Computed bulk modulus, maximum zone-centre phonon frequency without LO shift and mean nearest-neighbour distance for crystals of space group P6_3/mmc

Below are 14 crystals of space group P6_3/mmc with their bulk modulus, maximum zone-centre phonon frequency without LO shift and mean nearest-neighbour distance, each calculated with PET-OMat-S using UPET.

```
crystal	bulk modulus (GPa)	max. phonon at Γ, no LO shift (cm⁻¹)	mean nearest-neighbour distance (Å)
Ac3Si	38	163	3.4481
Na3Sb	18	190	3.1402
PrCdAu	61	140	3.0114
ScInCu	80	253	2.7754
ScCr2	130	290	2.6261
Al3Co	124	385	2.4415
Ti2TaAlC2	168	651	2.2577
AlW3C2	231	640	2.2456
Ta2NbN3	317	541	2.2330
Ti3CrC2	214	701	2.2186
NbMoN2	332	633	2.2128
ScMoC2	220	645	2.2022
MgWN2	258	763	2.1433
GaGeN2	131	795	1.8751
```

The bulk modulus is highest for NbMoN2, with 332 GPa, and lowest for Na3Sb, with 18 GPa. The bulk modulus and the mean nearest-neighbour distance tend to move in opposite directions, so a higher bulk modulus usually comes with a smaller mean nearest-neighbour distance.

The trend does not hold for Ta2NbN3 and GaGeN2. With 317 GPa against 131 GPa, Ta2NbN3 has the higher bulk modulus, and still its mean nearest-neighbour distance, at 2.2330 Å, is larger than that of GaGeN2, at 1.8751 Å. Taking only the 4 crystals that contain nitrogen, the mean bulk modulus is 260 GPa. The remaining crystals average 128 GPa.